# A table of Young's modulus and band gap for crystals that contain germanium

Below are the Young's modulus and band gap of 7 crystals that contain germanium. They come from PBE+D3(BJ) calculations in SIESTA.

```json
[
  {"crystal": "Mg3GeO4", "structure": "Cmmm", "Young's modulus (GPa)": 219.80, "band gap (eV)": 1.797},
  {"crystal": "MgGeO2", "structure": "P2_1/m", "Young's modulus (GPa)": 70.09, "band gap (eV)": 2.023},
  {"crystal": "ZnGeN2", "structure": "R-3m", "Young's modulus (GPa)": 268.43, "band gap (eV)": 0.691},
  {"crystal": "Ge2SnSe3S3", "structure": "P31m", "Young's modulus (GPa)": 58.31, "band gap (eV)": 0.240},
  {"crystal": "KAgGeF6", "structure": "F-43m", "Young's modulus (GPa)": 27.54, "band gap (eV)": 2.129},
  {"crystal": "Mg6SiGeSn", "structure": "Imm2", "Young's modulus (GPa)": 102.65, "band gap (eV)": 0.193},
  {"crystal": "Mg6SiGe2", "structure": "Immm", "Young's modulus (GPa)": 116.86, "band gap (eV)": 0.385}
]
```

The band gap is largest for KAgGeF6, at 2.129 eV, and smallest for Mg6SiGeSn, at 0.193 eV. We find no clear link between Young's modulus and band gap in these crystals.